Calculated maximum atomic spin moment and gap between filled and empty levels for point defects in crystals that contain oxygen

The table below lists the maximum atomic spin moment and gap between filled and empty levels of 8 point defects in crystals that contain oxygen. All values were calculated with B3LYP in VASP. Before these calculations, the structures had been relaxed with another method, PBEsol.

| crystal | crystal structure | defect | max. spin moment of an atom (μB) | gap between filled and empty levels (eV) |
|---|---|---|---|---|
| FeSbO3 | R3c | Sb vacancy, cell of 29 atoms | 4.09 | 0.000 |
| Mg2Zn3O5 | Imm2 | Fe-doped, cell of 30 atoms | 3.53 | 0.955 |
| Sr2NiMoO6 | I4/m | Cu-doped, cell of 40 atoms | 1.69 | 2.265 |
| Si2SnO6 | C2 | Sn vacancy, cell of 35 atoms | 0.73 | 3.141 |
| NaNbO3 | R3c | 16.7% N | 0.60 | 0.000 |
| ZrTiO4 | Pmc2_1 | 6.25% P | 0.35 | 2.249 |
| CaMg4O5 | R-3m | 6.67% P | 0.34 | 0.000 |
| LaLuY2O6 | P3m1 | Mg-doped, cell of 40 atoms | 0.18 | 0.739 |

Sorting the table by the maximum atomic spin moment leaves the gap between filled and empty levels without any clear pattern.